**Crystals that contain hafnium compared by density, volume per atom and formation energy**

Calculations with PBEsol in VASP 6.6.1 supplied the density, volume per atom and formation energy for the 12 crystals that contain hafnium listed here. Unlike the other columns, the mean atomic mass was not calculated but derived from each formula.

| crystal | mean atomic mass (u) | density (g/cm³) | volume per atom (Å³) | formation energy (eV/atom) |
|---|---|---|---|---|
| HfPt8Mo (P-1) | 184 | 19.9 | 15.341 | -0.518 |
| Hf2SO (P-6m2) | 101 | 12.0 | 14.044 | -1.927 |
| HfVN2 (P-6m2) | 64 | 10.8 | 9.864 | -1.458 |
| HfNb2N3 (I4/mmm) | 68 | 10.4 | 10.831 | -1.488 |
| BaSrHf2Ag4Bi4 (R3m) | 154 | 9.2 | 27.941 | -0.130 |
| HfSnO4 (I4_1/amd) | 60 | 7.8 | 12.840 | -2.462 |
| Hf3NbO8 (C222) | 63 | 7.7 | 13.562 | -3.334 |
| ZrHfTiO6 (Imm2) | 46 | 7.5 | 10.187 | -3.325 |
| CsHfF3 (cubic perovskite) | 74 | 7.3 | 16.838 | -2.394 |
| BaSrHfTiO6 (I-4) | 55 | 6.9 | 13.082 | -3.359 |
| HfSn3Se8 (Pm-3m) | 97 | 6.5 | 24.907 | -0.284 |
| Na2Hf3Cl8 (R3m) | 67 | 4.9 | 22.408 | -1.565 |

Read row by row, the table suggests that the mean atomic mass mostly follows the formation energy upward. One departure from the rule concerns HfVN2 and Hf2SO. Although HfVN2 has the higher formation energy (-1.458 eV/atom, compared with -1.927 eV/atom), its mean atomic mass of 64 u is lower than the 101 u of Hf2SO. The 5 crystals that contain oxygen have a mean formation energy of -2.881 eV/atom, the others one of -1.120 eV/atom.